Every value in the table below is a calculated one: VASP 6.6.1 was used with PBE to obtain the surface energy relative to the bulk and H2, electron affinity and band gap of 7 films with (001) faces that contain silicon.

| crystal | crystal structure | film | surface energy against bulk and H2 (J/m²) | electron affinity (eV) | band gap (eV) |
|---|---|---|---|---|---|
| Si(001) | diamond | 5.5 Å, H-capped | 0.47 | 3.38 | 2.018 |
| Si3Ge(001) | C2/m | 6.7 Å, H-capped | 0.45 | 3.50 | 1.661 |
| SiGe(001) | Pmma | 11.2 Å, H-capped | 0.63 | 3.66 | 1.161 |
| Si2Ge(001) | C2/c | 9.7 Å, H-capped | 0.15 | 3.73 | 0.827 |
| SiGe4(001) | C2/m | 16.5 Å, H-capped | 0.49 | 3.78 | 0.809 |
| SiGe2(001) | Cmcm | 16.4 Å, H-capped | 0.23 | 4.02 | 0.271 |
| SiGe2Sn(001) | C2/m | 14.2 Å, H-capped | 0.48 | 4.07 | 0.419 |

Crystals with a larger electron affinity tend to have a smaller band gap, although the trend is not strict. One exception is worth pointing out: SiGe2Sn(001) has a larger electron affinity than SiGe2(001) (4.07 eV against 4.02 eV), but its band gap is larger, 0.419 eV compared with 0.271 eV.